For 6 crystals that contain titanium, the density and volume per atom given below were obtained from PBEsol calculations carried out in VASP 6.6.1.

```
crystal             density (g/cm³)  volume per atom (Å³)
ZrTi (P-3m1)                  5.907                 19.55
TiNbMoSi6 (P2)                5.418                 13.80
Ti2SnPbO6 (P4/mmm)            7.182                 11.97
Ti2SnO (Cmmm)                 6.241                 15.33
TiAlBi2O6 (Fm-3m)             8.610                 11.36
TiRuCN (R3m)                  7.377                  9.85
```

- A higher density is, for most entries, accompanied by a smaller volume per atom.
- One exception concerns ZrTi and TiNbMoSi6. The density is higher for ZrTi (5.907 g/cm³) than for TiNbMoSi6 (5.418 g/cm³), whereas the volume per atom is larger for ZrTi (19.55 Å³) than for TiNbMoSi6 (13.80 Å³).
- ZrTi occupies more volume per atom than TiNbMoSi6 but is nonetheless denser. The reason is the mean atomic mass, which is 69.55 u for ZrTi and 45.03 u for TiNbMoSi6. The heavier atoms more than compensate for the larger volume.
- With 8.610 g/cm³, TiAlBi2O6 has the highest density of all entries, whereas the density of TiNbMoSi6, 5.418 g/cm³, is the lowest.
- Separating the 3 crystals that contain oxygen from the others gives mean densities of 7.344 g/cm³ and 6.234 g/cm³, respectively.